# Crystals that contain osmium: calculated Debye temperature, Young's modulus and volume per atom

We calculated the Debye temperature, Young's modulus and volume per atom of 11 crystals that contain osmium with MACE-MPA-0 in MACE, and the table collects the results.

```
crystal                elastic Debye temperature (K)  Young's modulus (GPa)  volume per atom (Å³)
RbOs2Se6 (Fd-3m)                              173.94                  41.02                  28.0
TiOsTe (half-Heusler)                         278.43                 142.36                  19.3
HfOs (CsCl type)                              328.14                 298.32                  17.2
NbOsO4 (Cmmm)                                 331.10                 115.10                  11.6
AlOs2Mo (Heusler)                             342.75                 248.33                  14.2
Fe5Pt2Os (Cmmm)                               344.35                 211.87                  13.3
ZnOsO4 (P2/c)                                 349.94                 115.53                  11.3
CaCu3Os4O12 (Im-3)                            370.94                 150.24                  10.7
Ba2TaOsO6 (P4/mmm)                            381.75                 177.57                  13.9
LiMgOs2O6 (R32)                               398.23                 147.99                  10.4
Sr2ZrOsO6 (P4/mmm)                            439.97                 175.70                  13.8
```

A larger volume per atom tends to go with a lower Debye temperature in this table. The tendency does not hold for Ba2TaOsO6 and NbOsO4. Although Ba2TaOsO6 has the larger volume per atom, 13.9 Å³ compared with 11.6 Å³, its Debye temperature of 381.75 K is higher than the 331.10 K of NbOsO4. Sr2ZrOsO6 and ZnOsO4 form a further exception: Sr2ZrOsO6 has the larger volume per atom (13.8 Å³ against 11.3 Å³), yet its Debye temperature of 439.97 K is higher than the 349.94 K of ZnOsO4. Among these crystals, LiMgOs2O6 has the smallest volume per atom, 10.4 Å³, while that of RbOs2Se6 is largest, 28.0 Å³.